Crystals that contain sodium: calculated static permittivity, electronic permittivity and Young's modulus

This table gives the static permittivity, electronic permittivity and Young's modulus for 12 crystals that contain sodium. The values come from calculations with r2SCAN, done in the unnamed plane-wave code.

```
crystal      structure  static relative permittivity  electronic relative permittivity  Young's modulus (GPa)
NaTaO3             R3c                            91                             4.610                  203.8
NaNbO3             R3c                            39                             4.773                  136.9
NaLiNb2O6           R3                            34                             4.767                  107.7
NaMgAs          P4/nmm                            16                             6.661                   56.4
NaNbO3             R-3                            14                             3.746                  111.9
NaLiTe          P4/nmm                            10                             4.631                   39.3
K2Na3Cl5        I4/mmm                             8                             2.333                   32.1
K2NaSbS4         I-42m                             8                             3.868                   19.7
NaMgF3            Pnma                             7                             1.902                  117.1
Na2H6SeSO10         P1                             5                             2.228                   33.6
Na3CuI4          P-43m                             5                             3.023                    8.1
Na3CuBr4         P-43m                             4                             2.690                    8.8
```

The table shows a link between the two properties. A higher static permittivity mostly comes with a higher Young's modulus. NaMgAs and NaMgF3 go against this tendency. The static permittivity of NaMgAs is higher, 16 against 7. Yet its Young's modulus is lower, 56.4 GPa against 117.1 GPa. The tendency also fails for K2NaSbS4 and Na2H6SeSO10. Of the two, K2NaSbS4 has the higher static permittivity, 8 against 5. Even so, its Young's modulus of 19.7 GPa is lower than the value of 33.6 GPa for Na2H6SeSO10. Of all crystals in the table, NaTaO3 has the highest Young's modulus, at 203.8 GPa. The lowest Young's modulus belongs to Na3CuI4, at 8.1 GPa.